**Crystals of space group R-3m: formation energy and mean nearest-neighbour distance**

Listed here are 15 crystals of space group R-3m together with their formation energy and mean nearest-neighbour distance, each value having been calculated at the r2SCAN level in VASP 6.6.1.

| crystal | formation energy (eV/atom) | mean nearest-neighbour distance (Å) |
|---|---|---|
| LiN3 | −0.218 | 1.4388 |
| CdCN2 | −0.066 | 1.5173 |
| Co4CuPt3O8 | −1.096 | 1.9161 |
| Sr3Tc2O8 | −2.297 | 1.9660 |
| V5CN4 | −1.071 | 2.0427 |
| Ga6O | −0.376 | 2.1042 |
| In4C3 | 0.843 | 2.2352 |
| Zr7C3N4 | −1.632 | 2.2976 |
| Y3Sc4N7 | −2.082 | 2.3221 |
| In6O | −0.248 | 2.3771 |
| KPt2S3 | −0.818 | 2.5048 |
| Mg6SbAs3 | −0.555 | 2.6765 |
| LiAuBr2 | −0.826 | 2.8050 |
| ZnSnTe2 | −0.231 | 2.9695 |
| KPb3 | −0.175 | 3.3545 |

At the upper end of the range of formation energies stands In4C3 with 0.843 eV/atom, and at the lower end Sr3Tc2O8 with −2.297 eV/atom. In these data the mean nearest-neighbour distance shows no consistent dependence on the formation energy.